Below are band gaps for 10 crystals that contain iodine. They come from calculations with HSE06+D3(BJ), carried out in VASP. These calculations start from structures relaxed earlier with PBE. The mean atomic masses were worked out from the formulas alone.

```
crystal        structure  band gap (eV)  mean atomic mass (u)
LiI             wurtzite            5.4                 66.92
NaI            rock salt            4.6                 74.95
SrIBr             P4/nmm            4.1                 98.14
CuI             wurtzite            2.6                 95.22
CuI          zinc blende            2.6                 95.22
AgI             wurtzite            2.5                117.39
Cu5AgI6               Pm            2.5                 98.92
Cs4SnPb3I12         I4/m            1.9                139.74
Cs4Sn3PbI12         I4/m            1.4                130.89
AuI             wurtzite            0.7                161.94
```

There is a tendency for the mean atomic mass to go down as the band gap goes up, with some exceptions. For SrIBr and CuI (wurtzite) the order is different: SrIBr has the larger band gap (4.1 eV versus 2.6 eV), while its mean atomic mass (98.14 u) is higher than that of CuI (wurtzite) (95.22 u).